The table lists band gap and effective electron mass for 15 crystals that contain caesium, calculated with PBEsol in FLEUR. The calculations use structures relaxed previously with PBE. Unlike the other columns, the mean atomic mass is fixed by the formula alone.

| crystal | band gap (eV) | electron mass (mₑ) | mean atomic mass (u) |
|---|---|---|---|
| Cs2NaYCl6 (Fm-3m) | 5.01 | 1.62 | 59 |
| Cs3Tl2Cl5 (P4/mmm) | 3.43 | 0.45 | 98 |
| CsCaF3 (cubic perovskite) | 6.71 | 0.45 | 46 |
| Cs2RbYCl6 (Fm-3m) | 4.83 | 0.44 | 65 |
| CsLi6BiO6 (R-3m) | 1.44 | 0.42 | 34 |
| Cs2Li2BrCl3 (P-4m2) | 4.42 | 0.40 | 58 |
| CsLiBrCl (P4/nmm) | 3.99 | 0.39 | 64 |
| Cs2YAgCl6 (Fm-3m) | 3.55 | 0.39 | 68 |
| CsRbMg2Cl6 (P-6m2) | 4.82 | 0.38 | 48 |
| Cs2Li2Br3Cl (P4mm) | 3.96 | 0.37 | 69 |
| Cs3Rb2Cl5 (P4/mmm) | 4.72 | 0.36 | 75 |
| CsKAgSbCl6 (F-43m) | 1.24 | 0.35 | 61 |
| CsNaTe (P4/nmm) | 1.16 | 0.26 | 94 |
| CsPbBr2Cl (P4/mmm) | 1.71 | 0.22 | 107 |
| Cs2SnPbI6 (P4/m) | 0.99 | 0.16 | 135 |

Of all entries, CsCaF3 reaches the largest band gap, 6.71 eV, while Cs2SnPbI6 has the smallest band gap, 0.99 eV. A larger band gap generally goes with a larger effective electron mass here, though not in every case. The tendency fails for CsRbMg2Cl6 compared with Cs3Tl2Cl5. Its band gap is larger (4.82 eV against 3.43 eV), but its effective electron mass is smaller (0.38 mₑ against 0.45 mₑ). Compared with CsLi6BiO6, Cs3Rb2Cl5 too combines a larger band gap (4.72 eV against 1.44 eV) with a smaller effective electron mass (0.36 mₑ against 0.42 mₑ). Averaged over the 3 crystals that contain rubidium, the band gap is 4.79 eV, against 3.13 eV for the rest.